The table below lists 11 crystals that contain tellurium with their elastic constant C44, Debye temperature and Poisson's ratio, all calculated with PET-MAD-S 1.6 in UPET.

```
crystal              C44 (GPa)  elastic Debye temperature (K)  Poisson's ratio
NaIn3Sb2Te2 (P-4m2)        1.7                         112.97            0.409
Hg5TeS4 (I-4m2)           19.2                         146.34            0.381
Cd2HgTe2Se (P3m1)          9.8                         143.02            0.367
Hg3PtTeSe3 (P4/mmm)       15.2                         165.32            0.358
Cd6Hg2Te6SeS (R3m)        10.9                         153.14            0.353
ZnCd2Te3 (I-4m2)          22.0                         176.62            0.323
TiTl2CdTe4 (I-42m)        10.7                         132.78            0.288
Zn5Te4S (R3m)             23.0                         241.59            0.284
PbTe (rock salt)           9.9                         161.51            0.277
GaTe (rock salt)          26.5                         239.13            0.277
LiSbTe2 (P-3m1)           18.5                         188.87            0.259
```

There is a tendency for the Poisson's ratio to be lower where the Debye temperature is higher. The trend breaks for Hg3PtTeSe3 and TiTl2CdTe4. Although Hg3PtTeSe3 has the higher Debye temperature of the two (165.32 K and 132.78 K), its Poisson's ratio is higher, at 0.358 against 0.288.